**Table of volume per atom, elastic constant C13, transverse speed of sound and elastic constant C33 for crystals that contain magnesium**

Below are the volume per atom, elastic constant C13, transverse speed of sound and elastic constant C33 of 11 crystals that contain magnesium. Every value was computed with PBEsol using the unnamed code.

| crystal | structure | volume per atom (Å³) | C13 (GPa) | transverse speed of sound (km/s) | C33 (GPa) |
|---|---|---|---|---|---|
| SrMg2InSn | I4mm | 27.288 | 23.27 | 2.479 | 88.1 |
| MgGeBi2 | I-42d | 34.048 | 31.21 | 1.357 | 42.8 |
| Mg3P2 | P-3m1 | 19.226 | 32.81 | 3.590 | 103.2 |
| MgIn | R-3m | 22.964 | 34.72 | 1.959 | 75.0 |
| MgZn3Se4 | P3m1 | 23.256 | 37.02 | 2.202 | 108.7 |
| Sr2MgS3 | P-3m1 | 23.309 | 39.36 | 3.094 | 103.3 |
| Mg2TiGeSe6 | R3 | 22.187 | 41.93 | 1.997 | 86.7 |
| Mg2GeSnP4 | I-4 | 23.369 | 53.66 | 2.942 | 80.1 |
| MgCd2HgS4 | I-42m | 24.271 | 53.77 | 1.864 | 73.7 |
| MgTiZnSnO6 | R3 | 10.850 | 84.99 | 3.359 | 219.7 |
| MgGaInO4 | R3m | 11.666 | 111.20 | 3.318 | 238.4 |

The transverse speed of sound ranges from 1.357 km/s for MgGeBi2 up to 3.590 km/s for Mg3P2. The transverse speed of sound and the elastic constant C33 go roughly together in this table, in that a higher transverse speed of sound usually comes with a higher elastic constant C33.

Comparing Mg3P2 and MgZn3Se4 shows an exception. The transverse speed of sound is higher for Mg3P2 (3.590 km/s) than for MgZn3Se4 (2.202 km/s). The elastic constant C33, however, is lower for Mg3P2 (103.2 GPa) than for MgZn3Se4 (108.7 GPa). The mean transverse speed of sound is 2.099 km/s for the 3 crystals that contain germanium and 2.733 km/s for all the others.